### Maximum gap near the Fermi level and maximum atomic spin moment of point defects in crystals that contain oxygen

For 13 point defects in crystals that contain oxygen, I calculated maximum gap near the Fermi level and maximum atomic spin moment with PBEsol+U in SIESTA 5.4.2, and the table collects them. All calculations start from structures already relaxed with r2SCAN.

| crystal | crystal structure | defect | max. gap near the Fermi level (eV) | max. spin moment of an atom (μB) |
|---|---|---|---|---|
| BaCu2O2 | I4_1/amd | P-doped, cell of 30 atoms | 1.1 | 0.436 |
| Ba2CuO2F | R-3m | Mg-doped, cell of 42 atoms | 1.8 | 0.328 |
| SnO2 | P4_2/mnm | Mn-doped, cell of 24 atoms | 0.7 | 3.083 |
| ZnAlInO4 | Imma | Cd-doped, cell of 28 atoms | 1.7 | 0.160 |
| TiSiO4 | F-43m | Al-doped, cell of 24 atoms | 4.1 | 0.132 |
| Mg6NiO8 | Fm-3m | Li interstitial, cell of 61 atoms | 1.0 | 0.953 |
| MgZn2O3 | Imm2 | 25% Mn | 0.7 | 4.544 |
| Ba2LaTaO6 | R-3 | Mo-doped, cell of 40 atoms | 2.3 | 0.659 |
| Ta2O5 | C2/c | Mn-doped, cell of 28 atoms | 1.4 | 2.384 |
| Ga2O3 | C2/m | Fe-doped, cell of 40 atoms | 2.2 | 4.186 |
| MnH4Cl2O2 | C2/m | S-doped, cell of 36 atoms | 2.6 | 4.660 |
| NiCO3 | R-3c | O interstitial, cell of 41 atoms | 2.7 | 1.759 |
| ZrHfTi2O8 | Cmm2 | Bi-doped, cell of 48 atoms | 1.6 | 0.174 |

In this table, maximum atomic spin moment and maximum gap near the Fermi level don't appear to be related in any clear way.